Comparison of band gap and effective electron mass across crystals that contain magnesium

The values of band gap and effective electron mass shown here for 12 crystals that contain magnesium come from PBEsol calculations carried out in VASP 6.6.1.

```
crystal,structure,band gap (eV),electron mass (mₑ)
Mg2HfSnO6,P4/mmm,0.796,0.249
MgSiN2,I-42d,3.358,0.418
Ba2MgGe2O7,P-42_1m,3.594,0.402
LiMg5O3F5,R3m,3.931,0.466
MgZnSe2,Pca2_1,1.906,0.146
Mg2ZnBe2O5,Imm2,3.001,0.392
Mg3Sb2,Pn-3m,0.389,0.217
MgSc2O4,R3m,2.870,0.810
MgZn4O5,R-3m,1.322,0.215
Mg2HfSiO6,R3,4.948,0.582
Mg3ZnSi2Ge2O12,P1,3.002,0.386
Sr2MgGe2O7,P-42_1m,3.636,0.404
```

A larger band gap tends to go with a larger effective electron mass, although not in every case. One exception is Ba2MgGe2O7 against MgSc2O4: Ba2MgGe2O7 has the larger band gap (3.594 eV against 2.870 eV), yet its effective electron mass is smaller, at 0.402 mₑ compared with 0.810 mₑ.

Taking only the 3 crystals that contain silicon, the mean band gap is 3.769 eV. For the others it is 2.383 eV. Mg2HfSiO6 has the largest band gap in the table, at 4.948 eV, while Mg3Sb2 has the smallest band gap, at 0.389 eV.

As is usual with PBEsol, the calculated band gaps are likely to be smaller than the measured values.